For 14 films with (100) faces, the surface energy and density of states near the Fermi level were calculated with PBE using SIESTA 5.4.2, and the results are given below.

```
crystal       crystal structure    film  surface energy (J/m²)  DOS within 0.2 eV of the Fermi level (states/eV per atom)
ZrTiN2(100)                C2/m  20.0 Å                  1.367                                                      0.392
Al2Pt(100)               I4/mcm  12.2 Å                  1.486                                                      0.417
RuCS(100)                Pmn2_1   7.1 Å                  0.889                                                      0.428
Mo3B2(100)               P4/mbm   6.0 Å                  3.222                                                      0.501
TiSiGe(100)                Fdd2   4.9 Å                  1.169                                                      0.506
MoSO(100)                  Cmmm   6.9 Å                  0.443                                                      0.559
AlNi2As(100)             Pmn2_1   3.5 Å                  1.517                                                      0.636
TaSi2(100)               I4/mmm   9.8 Å                  2.560                                                      0.637
TaVN2(100)                 Imm2   7.1 Å                  3.231                                                      0.693
VCoSi(100)                 Pnma  11.9 Å                  3.272                                                      0.756
MoAs(100)                  Pnma   6.1 Å                  1.927                                                      0.798
TaV(100)                   Cmmm   8.0 Å                  2.571                                                      1.119
TiTa2W3(100)               P2/m  11.2 Å                  3.389                                                      1.141
TiW4(100)                  C2/m   6.5 Å                  3.669                                                      1.232
```

At 1.232 states/eV per atom, TiW4(100) showed the highest density of states near the Fermi level of the table. ZrTiN2(100) showed the lowest density of states near the Fermi level, at 0.392 states/eV per atom. A higher density of states near the Fermi level generally went together with a higher surface energy. MoSO(100) was an exception when compared with Al2Pt(100). Its density of states near the Fermi level was higher, 0.559 states/eV per atom against 0.417 states/eV per atom, and yet its surface energy was lower, 0.443 J/m² against 1.486 J/m². A similar density of states near the Fermi level did not mean a similar surface energy: Mo3B2(100) and TiSiGe(100) had 0.501 states/eV per atom and 0.506 states/eV per atom, yet 3.222 J/m² and 1.169 J/m². Of the entries, 4 contain tantalum. Their mean density of states near the Fermi level was 0.897 states/eV per atom, compared with 0.623 states/eV per atom for the others.